The band gap, surface energy and mean nearest-neighbour distance of films that contain aluminium

The table below gives the band gap, surface energy and mean nearest-neighbour distance of 9 films that contain aluminium. All values come from PBE calculations carried out in Quantum ESPRESSO.

```
crystal,crystal structure,film,band gap (eV),surface energy (J/m²),mean nearest-neighbour distance (Å)
Al2Ru(100),I4/mmm,9.5 Å,0.000,2.45,2.57
AlNi2As(010),Pmc2_1,11.4 Å,0.000,1.03,2.36
AlAs(110),zinc blende,16.2 Å,1.023,0.71,2.47
Sc4AlInN6(010),Cmmm,13.4 Å,0.436,0.95,2.15
AlP(110),zinc blende,9.7 Å,1.043,0.90,2.36
Al2GaInP4(010),Cm,4.0 Å,2.090,0.59,2.33
AlN(0001),P6_3/mmc,6.3 Å,3.158,0.76,1.92
Sc2AlN3(10-10),P-3m1,10.8 Å,0.973,2.89,2.04
NbAl2Ru3(10-10),P-3m1,15.0 Å,0.000,2.51,2.60
```

A higher surface energy tends to go with a smaller band gap in this table. Compare Sc2AlN3(10-10) with AlNi2As(010). The surface energy of Sc2AlN3(10-10) is higher (2.89 J/m² against 1.03 J/m²), while its band gap is larger (0.973 eV against 0.000 eV).